### Crystals of space group C2: density, mean nearest-neighbour distance and band gap

Here are 10 crystals of space group C2. For each I give the density, mean nearest-neighbour distance and band gap as I calculated them at the LDA level with GPAW.

\begin{tabular}{lrrr}
\hline
crystal & density (g/cm³) & mean nearest-neighbour distance (Å) & band gap (eV) \\
\hline
TiSi2O6 & 2.69 & 1.64 & 4.48 \\
HfSi2O6 & 4.16 & 1.66 & 5.08 \\
Al2Ga4As3P3 & 4.25 & 2.38 & 1.30 \\
Al8Cu3Rh & 4.92 & 2.47 & 0.00 \\
Mg5CdTe6 & 5.40 & 2.86 & 0.33 \\
BaSr2Zn3O6 & 5.61 & 2.03 & 2.33 \\
In2Ag2Se3S & 5.84 & 2.50 & 0.00 \\
Nb3AsP2 & 7.29 & 2.51 & 0.00 \\
LaYTa2O8 & 8.01 & 1.96 & 3.98 \\
Al3Ag5 & 8.25 & 2.72 & 0.00 \\
\hline
\end{tabular}

The mean nearest-neighbour distance ranges from 1.64 Å for TiSi2O6 up to 2.86 Å for Mg5CdTe6. As far as I can see, band gap tends to drop as mean nearest-neighbour distance rises in this set. Mg5CdTe6 and Al8Cu3Rh don't fit the trend. Although Mg5CdTe6 has the larger mean nearest-neighbour distance (2.86 Å versus 2.47 Å), its band gap is larger: 0.33 eV against 0.00 eV.